## Band gap and volume per atom for a set of crystals of space group Cm

The table below lists band gap and volume per atom for 13 crystals of space group Cm. All values were calculated with rev-vdW-DF2 in Quantum ESPRESSO 7.5.

| crystal | band gap (eV) | volume per atom (Å³) |
|---|---|---|
| MgSn3O4 | 1.3 | 15.9 |
| PbTe3S | 0.0 | 31.8 |
| WMoS4 | 0.9 | 18.0 |
| Sc6Sn3Te11Se | 0.3 | 30.3 |
| Mo4Te5Se2S | 0.4 | 23.4 |
| Mo4Te5SeS2 | 0.3 | 23.0 |
| NbWTe4 | 0.0 | 26.0 |
| W2Se3S | 1.0 | 20.1 |
| AlB4N5 | 2.0 | 9.3 |
| TaWTe2S2 | 0.0 | 22.0 |
| Fe2AsPSe6 | 0.0 | 20.8 |
| Mo4Te2SeS5 | 0.6 | 20.2 |
| NbWSe4 | 0.0 | 21.1 |

The band gap and the volume per atom broadly move in opposite directions: where the band gap is larger, the volume per atom is mostly smaller. An exception appears for Mo4Te5Se2S and Fe2AsPSe6, where Mo4Te5Se2S has the larger band gap (0.4 eV against 0.0 eV) but a larger volume per atom (23.4 Å³ against 20.8 Å³).

Some of the crystals considered here exist only on paper, and calculations like these cannot show whether all of them can be made.